The table lists the net spin moments per atom of 13 crystals that contain nickel, which we calculate with PBE in GPAW. Unlike the other columns, the mean atomic mass comes directly from the formula rather than from the calculations.

```
crystal       structure  net moment per atom (μB)  mean atomic mass (u)
FeNiAuPt           Pmmm                      0.00                 126.6
Ni3Au5             P4mm                      0.12                 145.1
Ni2CuO4          spinel                      0.13                  35.0
Sr2NiIrO6          I4/m                      0.49                  52.2
MnAlInNi         P4/mmm                      0.63                  63.9
Fe3Ni3Si2          Pmmm                      0.81                  50.0
CoNiPd2            Cmmm                      0.85                  82.6
FeNi6Pt           Fm-3m                      0.89                  75.4
FeCo3Ni3Pt         P4mm                      1.27                  75.5
Fe4Co3Ni3Pd2       P321                      1.55                  65.8
Fe6NiCu          P4/mmm                      1.99                  57.2
Fe3Co2Ni         P4/mmm                      2.10                  57.3
Mn6NiPt5           Pmmm                      2.19                 113.6
```

The net spin moment per atom ranges from 0.00 μB for FeNiAuPt to 2.19 μB for Mn6NiPt5. We find no clear connection between the mean atomic mass and the net spin moment per atom of these crystals.

The results do not reveal which of these crystals can be produced. Several of them remain purely theoretical.